The table lists the maximum shift of a host atom, outward shift of the neighbours and defect formation energy of 9 point defects in crystals that contain carbon. I calculated all values with r2SCAN in VASP.

```
crystal    crystal structure                                             defect  max. shift of a host atom (Å)  mean outward shift of neighbours (Å)  defect formation energy (eV)
MoSi4C5                 P3m1          C vacancy (site 4 of 5), cell of 39 atoms                          0.653                                  0.20                          2.76
Ge7C                    P3m1   C-on-Ge antisite (site 3 of 7), cell of 32 atoms                          0.379                                 −0.29                          2.37
Si7C                   P-4m2         Si vacancy (site 2 of 4), cell of 31 atoms                          0.102                                 −0.10                          3.14
TaWMo2C4                P3m1                       Ta vacancy, cell of 31 atoms                          0.100                                  0.08                          4.20
ZrWC                    P3m1                 Zr-on-W antisite, cell of 27 atoms                          0.069                                  0.07                         −0.72
NbC                rock salt                       Nb vacancy, cell of 53 atoms                          0.066                                  0.04                          4.09
Si3GeSnC3                 Cm                Si-on-Ge antisite, cell of 32 atoms                          0.025                                 −0.02                         −0.18
Y3C2I                  P-3m1                        I vacancy, cell of 23 atoms                          0.016                                 −0.01                          3.24
TaNb2CN2                P3m1  Ta-on-Nb antisite (next to 6 N), cell of 24 atoms                          0.014                                 −0.01                          0.06
```

In this table, the defect formation energy and the outward shift of the neighbours show no clear relation. The highest defect formation energy in the table belongs to the Ta vacancy in TaWMo2C4 (4.20 eV), the lowest to the Zr-on-W antisite in ZrWC (−0.72 eV). I treat the defects as neutral and give their energies for atoms exchanged with the pure elements.